A table of computed cohesive energy and bulk modulus for crystals of two elements

Using LDA in the unnamed plane-wave code, we computed the cohesive energy and bulk modulus of 8 crystals of two elements. The table summarizes these results. The calculations do not produce the mean atomic mass. We obtain it from the formula of each crystal.

```
crystal,structure,cohesive energy (eV/atom),mean atomic mass (u),bulk modulus (GPa)
AlIr,CsCl type,7.6,109.6,260
Ta2H,C222,7.4,121.0,223
ZrRu,CsCl type,8.7,96.1,211
NiAl,CsCl type,5.8,42.8,186
AuZn,CsCl type,3.3,131.2,159
CdS,Fm-3m,3.2,72.2,93
InAs,Fm-3m,3.6,94.9,77
BiTe,R-3m,3.5,168.3,48
```

We observe a positive trend between the cohesive energy and the bulk modulus. Exceptions may occur. An exception appears for InAs and AuZn. Their cohesive energies are 3.6 eV/atom and 3.3 eV/atom, so the cohesive energy of InAs is higher. Their bulk moduli are 77 GPa and 159 GPa, so the bulk modulus of InAs is lower.

The trend likewise fails for BiTe and CdS. With 3.5 eV/atom against 3.2 eV/atom, BiTe has the higher cohesive energy. The bulk modulus of BiTe (48 GPa) is still lower than that of CdS (93 GPa). AlIr has the highest bulk modulus in the table, at 260 GPa. BiTe has the lowest, at 48 GPa.